Crystals that contain chlorine and their calculated effective electron mass, band gap and mean nearest-neighbour distance

Each row is one of 13 crystals that contain chlorine, and the columns give the effective electron mass, band gap and mean nearest-neighbour distance. The numbers are calculated, using rVV10 as implemented in the unnamed code. These results say nothing about whether every crystal here can be made. Some are known only on paper.

\begin{tabular}{lrrrr}
\hline
crystal & structure & electron mass (mₑ) & band gap (eV) & mean nearest-neighbour distance (Å) \\
\hline
MgCl2 & CdI2 type & 0.36 & 5.11 & 2.522 \\
SnHCl2 & P2\_1/c & 1.38 & 2.79 & 2.054 \\
Hg3BiSbS2Cl8 & Cm & 1.53 & 2.66 & 2.588 \\
Hg3Sb2S2Cl8 & C2/m & 1.63 & 2.62 & 2.559 \\
CdGe2Cl6 & P-3m1 & 0.47 & 2.47 & 2.706 \\
SnH20Se2C8Cl4 & P2\_1/c & 1.53 & 2.24 & 1.349 \\
HgH14C14N2Cl2O & P-1 & 2.70 & 1.91 & 1.262 \\
PdH12C12N2Cl4 & P-1 & 1.02 & 1.17 & 1.308 \\
In2ICl & Amm2 & 0.25 & 1.03 & 3.046 \\
BiTeCl & P6\_3mc & 0.20 & 0.99 & 3.038 \\
PtH12C12N2Cl4 & P-1 & 0.92 & 0.92 & 1.308 \\
As2H2C9S2Cl2 & P-1 & 2.41 & 0.78 & 1.468 \\
ScPbPCl2 & P-6m2 & 0.41 & 0.75 & 2.777 \\
\hline
\end{tabular}

The mean nearest-neighbour distance spans from 1.262 Å for HgH14C14N2Cl2O up to 3.046 Å for In2ICl. The effective electron mass and the mean nearest-neighbour distance mostly pull in opposite directions here. Where the effective electron mass is larger, the mean nearest-neighbour distance is usually smaller. Hg3Sb2S2Cl8 and PtH12C12N2Cl4 go against the trend. Hg3Sb2S2Cl8 has the larger effective electron mass of the two (1.63 mₑ versus 0.92 mₑ), but its mean nearest-neighbour distance of 2.559 Å is larger than the 1.308 Å we get for PtH12C12N2Cl4. The same thing happens with Hg3BiSbS2Cl8 and PdH12C12N2Cl4. Hg3BiSbS2Cl8 has a larger effective electron mass than PdH12C12N2Cl4 (1.53 mₑ versus 1.02 mₑ), and still its mean nearest-neighbour distance is larger, 2.588 Å compared with 1.308 Å.